Crystals that contain magnesium and their calculated volume per atom and density

Calculations with MACE-MPA-0 in MACE 0.3.16 have given us the volume per atom and density of 17 crystals that contain magnesium, which are set out in the table below. Unlike the other columns, the mean atomic mass was not calculated but taken from the formula of each crystal.

| crystal | structure | volume per atom (Å³) | mean atomic mass (u) | density (g/cm³) |
|---|---|---|---|---|
| La2MgCdAg4 | P4/mmm | 24.34 | 105.75 | 7.21 |
| MgAgSb | P4/nmm | 22.75 | 84.64 | 6.18 |
| MgIn | P4/mmm | 23.54 | 69.56 | 4.91 |
| Mg2ZnTe2S | P3m1 | 29.85 | 66.88 | 3.72 |
| Mg4CdSe5 | R3m | 27.70 | 60.45 | 3.62 |
| Mg3Cd | Cu3Au type | 22.06 | 46.33 | 3.49 |
| Mg2HfSnO6 | P4/mmm | 13.19 | 44.18 | 5.56 |
| MgZn2S3 | P-3m1 | 16.90 | 41.87 | 4.12 |
| MgZn2O3 | C2 | 12.32 | 33.84 | 4.56 |
| MgFeSn2H6 | Amm2 | 12.60 | 32.36 | 4.27 |
| MgZnO2 | P4mm | 9.94 | 30.42 | 5.08 |
| Mg7Zn | P-6m2 | 21.61 | 29.44 | 2.26 |
| Mg2ZrTiO6 | I4/m | 11.81 | 28.37 | 3.99 |
| NaMg14V | P-6m2 | 22.81 | 25.89 | 1.88 |
| MgAl | Pmma | 19.32 | 25.64 | 2.20 |
| Mg5ZnO6 | P31m | 12.15 | 23.57 | 3.22 |
| Na2MgC2O6 | R-3 | 11.01 | 17.30 | 2.61 |

There is a general tendency for the mean atomic mass to be higher where the volume per atom is larger, even if not every crystal follows it. This tendency does not hold everywhere. NaMg14V has a larger volume per atom than Mg2HfSnO6 (22.81 Å³ against 13.19 Å³), yet its mean atomic mass of 25.89 u is lower than the 44.18 u of Mg2HfSnO6.

The comparison of MgAl with MgZn2O3 also runs against the trend, since MgAl reaches a larger volume per atom (19.32 Å³ versus 12.32 Å³) but its mean atomic mass (25.64 u) is lower than that of MgZn2O3 (33.84 u). MgAgSb and NaMg14V have almost the same volume per atom (22.75 Å³ and 22.81 Å³), yet their mean atomic mass differs clearly, at 84.64 u and 25.89 u.